## Minimum direct gap and density of crystals that contain magnesium

For 13 crystals that contain magnesium, we calculated minimum direct gap and density with r2SCAN in GPAW. The results are in the table.

```
crystal     structure  minimum direct gap (eV)  density (g/cm³)
MgCdHgSe3        P3m1                    0.716              5.6
MgTiO3            R-3                    4.052              3.9
K2MgC2O6         R-3m                    4.875              2.8
MgB2C2           Pnnm                    2.072              2.5
MgCdPb2O4        P4mm                    2.084              7.7
CsRbMgSe2       P-4m2                    2.144              3.7
MgCdSe2         P-6m2                    1.121              4.7
Mg3Sb2          Pn-3m                    0.873              3.6
MgGeO3           R-3c                    3.246              4.4
MgZnSe2          P3m1                    2.244              4.2
NaMgSb         P4/nmm                    1.646              3.4
Na2MgZnAs2      P-4m2                    1.077              3.7
MgBe2P2         P-3m1                    3.121              2.4
```

Across the table, the minimum direct gap ranges from 0.716 eV for MgCdHgSe3 to 4.875 eV for K2MgC2O6. Sorted by minimum direct gap, the crystals show no clear pattern in density. The mean minimum direct gap is 3.564 eV for the 4 crystals that contain oxygen and 1.668 eV for the rest.